### Calculated longitudinal speed of sound, elastic constant C12 and density across crystals of three elements

We computed longitudinal speed of sound, elastic constant C12 and density with PET-OMat-S in UPET for 19 crystals of three elements, and the table gives the results. The mean atomic mass simply comes from the formula and is not an output of the calculations.

\begin{tabular}{lrrrrr}
\hline
crystal & structure & longitudinal speed of sound (km/s) & C12 (GPa) & density (g/cm³) & mean atomic mass (u) \\
\hline
Li5MgP & P4/mmm & 5.8 & 13 & 1.16 & 13 \\
TiCoF6 & P4/mmm & 6.3 & 65 & 2.98 & 28 \\
LiGaSi & half-Heusler & 6.1 & 39 & 3.43 & 35 \\
CsTi2P2 & I4/mmm & 3.8 & 39 & 3.56 & 58 \\
InBP2 & P-4m2 & 6.0 & 49 & 4.32 & 47 \\
LiInTe2 & R3m & 2.3 & 25 & 4.60 & 94 \\
BeCd2Te3 & P3m1 & 3.3 & 26 & 5.40 & 103 \\
BaCu2S2 & I4/mmm & 4.5 & 35 & 5.63 & 66 \\
CaZnSn2 & P4/mmm & 3.4 & 41 & 5.77 & 86 \\
Ni3SeO6 & R3 & 6.8 & 120 & 5.80 & 35 \\
Ti2Mo2C3 & R3m & 7.1 & 142 & 6.72 & 46 \\
SnPbSe2 & R-3m & 3.3 & 25 & 6.95 & 121 \\
AlCo2Ge2 & P-3m1 & 5.7 & 84 & 7.04 & 58 \\
Mn2Re2O7 & Fd-3m & 6.0 & 119 & 7.42 & 54 \\
RuWO4 & P-42\_1m & 6.6 & 225 & 8.54 & 58 \\
Al2CuRu3 & P-3m1 & 6.1 & 143 & 8.73 & 70 \\
Ni3AgN & Pm-3m & 5.5 & 134 & 8.88 & 60 \\
HfVN2 & P-3m1 & 6.4 & 70 & 10.03 & 64 \\
NiPt2Rh & P3m1 & 4.3 & 168 & 16.01 & 138 \\
\hline
\end{tabular}

At one end of the longitudinal speed of sound range we find Ti2Mo2C3 with 7.1 km/s, and at the other end LiInTe2 with 2.3 km/s. The longitudinal speed of sound and the mean atomic mass tend to move in opposite directions: where the longitudinal speed of sound is higher, the mean atomic mass is mostly lower. The tendency does not hold for RuWO4 compared with Li5MgP. Although the longitudinal speed of sound of RuWO4 is higher, at 6.6 km/s against 5.8 km/s, its mean atomic mass of 58 u is higher than the 13 u of Li5MgP. A mean longitudinal speed of sound of 6.5 km/s holds for the 3 crystals that contain oxygen, while the rest average 5.0 km/s.